The minimum optical phonon frequency, Fermi velocity and mean nearest-neighbour distance of crystals of space group I4/mmm

The table covers 6 crystals of space group I4/mmm. For each one it lists the minimum optical phonon frequency, Fermi velocity and mean nearest-neighbour distance, as calculated in VASP with rev-vdW-DF2.

| crystal | min. optical phonon at Γ (cm⁻¹) | mean Fermi velocity (×10⁵ m/s) | mean nearest-neighbour distance (Å) |
|---|---|---|---|
| WAs2 | 120.48 | 5.15 | 2.6747 |
| Al3Mo | 192.26 | 3.05 | 2.6821 |
| PdSn2 | 58.70 | 8.29 | 2.8851 |
| HfH2 | 1055.18 | 4.97 | 2.0394 |
| Cd2Pd | 100.26 | 9.65 | 2.8122 |
| TiH2 | 1100.46 | 2.31 | 1.9083 |

Compare minimum optical phonon frequency and mean nearest-neighbour distance and you find that the higher the minimum optical phonon frequency, the smaller the mean nearest-neighbour distance, in most but not all cases. Al3Mo and WAs2 run against this: Al3Mo has the higher minimum optical phonon frequency (192.26 cm⁻¹ against 120.48 cm⁻¹), yet its mean nearest-neighbour distance is larger (2.6821 Å against 2.6747 Å). The largest mean nearest-neighbour distance in the table belongs to PdSn2, at 2.8851 Å, and the smallest to TiH2, at 1.9083 Å.